# Table of change in volume per atom, substitution energy and distance to the site's neighbours for aluminium-doped crystals that contain arsenic

The values in the table are computed ones: the change in volume per atom, substitution energy and distance to the site's neighbours of 15 aluminium-doped crystals that contain arsenic, from PBE runs in VASP.

```
crystal     crystal structure                      defect  change in volume (%)  substitution energy (eV)  mean distance to neighbours (Å)
Ga6AsP5                    R3  Al-doped, cell of 24 atoms                  0.06                     -0.41                             2.39
ZnGeAsP                   R3m  Al-doped, cell of 28 atoms                  0.52                     -0.58                             2.43
In4AsP3                   R3m  Al-doped, cell of 32 atoms                 -1.50                     -0.58                             2.44
CuAsS                    Pnma  Al-doped, cell of 24 atoms                 -0.45                     -0.43                             2.45
ZnSnAsP                  Pmm2  Al-doped, cell of 32 atoms                  0.94                     -0.07                             2.45
Mg2CdAsP                 P3m1  Al-doped, cell of 30 atoms                 -0.37                     -0.21                             2.49
MgSnAs2                 I-42d  Al-doped, cell of 32 atoms                 -1.49                      0.03                             2.49
InAs              zinc blende  Al-doped, cell of 32 atoms                 -1.47                     -0.40                             2.52
CdSiAs2                 I-42d  Al-doped, cell of 32 atoms                 -0.59                      0.36                             2.54
In4SbAsP2                 R3m  Al-doped, cell of 32 atoms                 -1.36                     -0.24                             2.55
MoSiAs                 P4/nmm  Al-doped, cell of 24 atoms                  0.45                     -0.17                             2.58
GaIn2Sb2As               P3m1  Al-doped, cell of 24 atoms                 -1.83                     -0.12                             2.61
GaIn2SbAs2               P3m1  Al-doped, cell of 24 atoms                 -0.10                     -0.08                             2.64
KMgAs                  P4/nmm  Al-doped, cell of 24 atoms                  0.57                      1.33                             2.66
V6SiAs                   Pm-3  Al-doped, cell of 32 atoms                  0.57                      1.42                             2.67
```

A higher substitution energy is usually found in the crystals with a larger distance to the site's neighbours, although not in every case. The tendency does not hold for Al-doped In4SbAsP2 and Al-doped ZnSnAsP. The distance to the site's neighbours of Al-doped In4SbAsP2 is larger, 2.55 Å compared with 2.45 Å, but its substitution energy, -0.24 eV, is lower than that of Al-doped ZnSnAsP, -0.07 eV.

We treat the defects as neutral, and the defect energies assume that atoms are exchanged with the pure elements.